# Surface energy and mean nearest-neighbour distance for a set of films that contain manganese

The table lists 15 films that contain manganese with their surface energy and mean nearest-neighbour distance. We calculate all values with SevenNet-l3i5 in SevenNet.

| crystal | crystal structure | film | surface energy (J/m²) | mean nearest-neighbour distance (Å) |
|---|---|---|---|---|
| MnZnTeO(11-20) | P3m1 | 3.9 Å | 0.037 | 2.105 |
| Mn3Ir(10-10) | P6_3/mmc | 13.4 Å | 2.437 | 2.435 |
| TiVMnFe(110) | P4mm | 6.1 Å | 2.155 | 2.425 |
| MnTe(11-20) | NiAs type | 4.2 Å | 0.206 | 2.803 |
| CaMn5S6(100) | C2/m | 16.6 Å | 0.473 | 2.499 |
| Mn3Ge(0001) | P6_3/mmc | 8.2 Å | 1.771 | 2.501 |
| Li2MnO2(0001) | P-3m1 | 20.9 Å | 0.483 | 2.036 |
| ThMn2Ge2(100) | I4/mmm | 6.0 Å | 1.462 | 2.536 |
| Mn3Sn(0001) | P6_3/mmc | 6.5 Å | 1.155 | 2.719 |
| La2MgMnO6(11-20) | R-3 | 8.2 Å | 0.953 | 2.008 |
| VMnN2(11-20) | R-3m | 7.2 Å | 1.457 | 1.963 |
| MnCdTe2(11-20) | R3m | 9.2 Å | 0.228 | 2.735 |
| MnAu2(110) | I4/mmm | 7.1 Å | 0.709 | 2.789 |
| MgMnGe(100) | P4/nmm | 9.7 Å | 1.018 | 2.548 |
| MnFeNi(11-20) | P3m1 | 3.6 Å | 2.199 | 2.306 |

Compare the mean nearest-neighbour distance with the surface energy. No clear trend links them in this set. Compare CaMn5S6(100) with Mn3Ge(0001). The mean nearest-neighbour distance is almost equal (2.499 Å and 2.501 Å). The surface energy is not (0.473 J/m² and 1.771 J/m²). MnTe(11-20) has the largest mean nearest-neighbour distance in the table, at 2.803 Å. VMnN2(11-20) has the smallest, at 1.963 Å.